Using Quantum ESPRESSO with PBE, we computed the maximum atomic spin moment and gap between filled and empty levels of 7 point defects in crystals that contain hafnium. The results are listed in the table.

| crystal | crystal structure | defect | max. spin moment of an atom (μB) | gap between filled and empty levels (eV) |
|---|---|---|---|---|
| ZrHfO4 | I-4m2 | Al-doped, cell of 30 atoms | 0.18 | 0.07 |
| Zr2HfTiO8 | I-42m | Y-doped, cell of 24 atoms | 0.10 | 0.00 |
| HfSi2SnO8 | I-4m2 | 12.5% B | 0.16 | 0.28 |
| HfSn3O8 | P2/m | 6.25% N | 0.71 | 1.02 |
| HfTiGe2O8 | I-4m2 | Ga-doped, cell of 24 atoms | 0.11 | 0.00 |
| Ba2HfTiO6 | Amm2 | 16.7% N | 0.59 | 0.00 |
| Hf2GeO6 | C222 | 4.17% N | 0.61 | 0.60 |

I found that a larger gap between filled and empty levels usually went together with a larger maximum atomic spin moment. An exception to this was HfSi2SnO8 with 12.5% B: its gap between filled and empty levels (0.28 eV) was larger than that of Ba2HfTiO6 with 16.7% N (0.00 eV), but its maximum atomic spin moment (0.16 μB) was smaller than that of Ba2HfTiO6 with 16.7% N (0.59 μB). For the 3 crystals that contain titanium, the mean gap between filled and empty levels came to 0.00 eV, compared with 0.49 eV for all the others.